### Comparing maximum gap near the Fermi level and defect formation energy across point defects in crystals that contain oxygen

Here we look at 10 point defects in crystals that contain oxygen. For each one the table gives maximum gap near the Fermi level and defect formation energy, calculated with PBEsol using VASP 6.6.1.

| crystal | crystal structure | defect | max. gap near the Fermi level (eV) | defect formation energy (eV) |
|---|---|---|---|---|
| NaLiNb2O6 | R3 | Li-on-Na antisite, cell of 40 atoms | 3.172 | -0.3 |
| ScGa2InO6 | R3 | O interstitial, cell of 41 atoms | 2.458 | 1.8 |
| K2TaNbO6 | Pm | O vacancy (site 2 of 5), cell of 29 atoms | 1.831 | 5.4 |
| Mg2GeSnO6 | R3 | Ge-on-Mg antisite (site 1 of 2), cell of 40 atoms | 1.828 | 4.8 |
| RbNbO3 | Amm2 | Nb vacancy, cell of 29 atoms | 1.618 | 12.7 |
| ZnSiO3 | C2/m | Cu interstitial, cell of 31 atoms | 1.563 | 3.6 |
| MgZn4O5 | R-3m | Mg vacancy, cell of 39 atoms | 1.422 | 7.0 |
| Mg3Zn5O8 | P3m1 | Zn-on-Mg antisite (site 2 of 3), cell of 48 atoms | 1.208 | 2.4 |
| InCuO2 | P6_3/mmc | Cu vacancy, cell of 31 atoms | 0.710 | 1.3 |
| K4IrO4 | I4/m | O vacancy, cell of 35 atoms | 0.238 | 3.6 |

The maximum gap near the Fermi level is largest for the Li-on-Na antisite in NaLiNb2O6 (3.172 eV) and smallest for the O vacancy in K4IrO4 (0.238 eV). The defect formation energy and the maximum gap near the Fermi level show no clear relation in this table.

The defects have no charge. When atoms are added or removed, they are exchanged with the pure elements, and the energies are given on that basis.